**Crystals that contain carbon and their calculated minimum direct gap and effective electron mass**

We calculate the minimum direct gap and effective electron mass of 6 crystals that contain carbon with revPBE, using SIESTA, and collect the values in the table below. We use crystal structures that were relaxed beforehand with PBEsol.

| crystal | structure | minimum direct gap (eV) | electron mass (mₑ) |
|---|---|---|---|
| GaCuC2O6 | R-3 | 0.73 | 0.87 |
| VGaC2 | P6_3mc | 0.83 | 0.78 |
| VAlC2 | P6_3mc | 0.82 | 0.61 |
| ZrSiC2 | P6_3mc | 0.91 | 0.48 |
| Si6GeC7 | R3m | 2.91 | 0.43 |
| B2CS | R3m | 2.95 | 0.37 |

The effective electron mass is largest for GaCuC2O6, at 0.87 mₑ, and smallest for B2CS, at 0.37 mₑ. The minimum direct gap and the effective electron mass largely run against each other: a larger minimum direct gap usually comes with a smaller effective electron mass. VGaC2 and VAlC2 go against this tendency: VGaC2 has the larger minimum direct gap (0.83 eV against 0.82 eV), yet its effective electron mass is larger (0.78 mₑ against 0.61 mₑ).